# Computed maximum atomic spin moments of crystals of space group P-3m1 that contain sulfur

The table lists the maximum atomic spin moments of 11 crystals of space group P-3m1 that contain sulfur, calculated with PBE in CP2K. The geometries were taken from an earlier relaxation with PBE+D3(BJ). Unlike the other columns, the mean atomic mass was derived from the formula rather than calculated.

| crystal | mean atomic mass (u) | max. spin moment of an atom (μB) |
|---|---|---|
| Hf3VSe4S4 | 85.88 | 1.56 |
| VPtSe2S2 | 78.01 | 1.54 |
| VSn3Se4S4 | 70.93 | 1.70 |
| Hf2VS6 | 66.70 | 1.41 |
| VSnSe2S2 | 65.29 | 1.49 |
| V2Se3S | 61.81 | 1.21 |
| HfVS4 | 59.61 | 1.37 |
| VSeS | 53.99 | 1.05 |
| VSnS4 | 49.65 | 1.41 |
| V3Se2S4 | 48.78 | 0.74 |
| TiVS4 | 37.84 | 0.92 |

Crystals with a larger maximum atomic spin moment mostly showed a higher mean atomic mass as well. The comparison of VSnS4 with V2Se3S ran counter to this: a maximum atomic spin moment of 1.41 μB against 1.21 μB came with a mean atomic mass of 49.65 u against 61.81 u, so the mean atomic mass of VSnS4 was lower. The mean maximum atomic spin moment was 1.53 μB among the 3 crystals that contain tin and 1.23 μB among the others.